Computed distance to the site's neighbours and maximum gap near the Fermi level for a set of point defects in crystals that contain carbon

The table lists the distance to the site's neighbours and maximum gap near the Fermi level of 9 point defects in crystals that contain carbon, calculated with r2SCAN in VASP.

```
crystal,crystal structure,defect,mean distance to neighbours (Å),max. gap near the Fermi level (eV)
ZrSiC2,R3m,25% Sb,2.158,0.6
Si6GeC5,P31m,5.56% Bi,2.313,0.6
GeC,P3m1,20% Sb,2.439,0.7
TiSiC2,P3m1,"Al-doped, cell of 36 atoms",2.035,1.2
AgCSN,Pnnm,"Bi-doped, cell of 32 atoms",2.229,1.7
Mg2C3,Pnnm,8.33% O,1.958,1.8
SiC,R3m,3.57% Sb,2.056,2.0
Si5SnC6,R3,"N-doped, cell of 48 atoms",1.955,2.8
CaCN2,R-3m,"B-doped, cell of 32 atoms",1.329,3.8
```

A larger maximum gap near the Fermi level mostly goes with a smaller distance to the site's neighbours in these crystals. A deviation: GeC with 20% Sb has maximum gap near the Fermi level 0.7 eV and distance to the site's neighbours 2.439 Å, while ZrSiC2 with 25% Sb has maximum gap near the Fermi level 0.6 eV and distance to the site's neighbours 2.158 Å. Although the maximum gap near the Fermi level of GeC with 20% Sb is larger, its distance to the site's neighbours is larger. GeC with 20% Sb has the largest distance to the site's neighbours in the table, 2.439 Å. The smallest is that of B-doped CaCN2, 1.329 Å.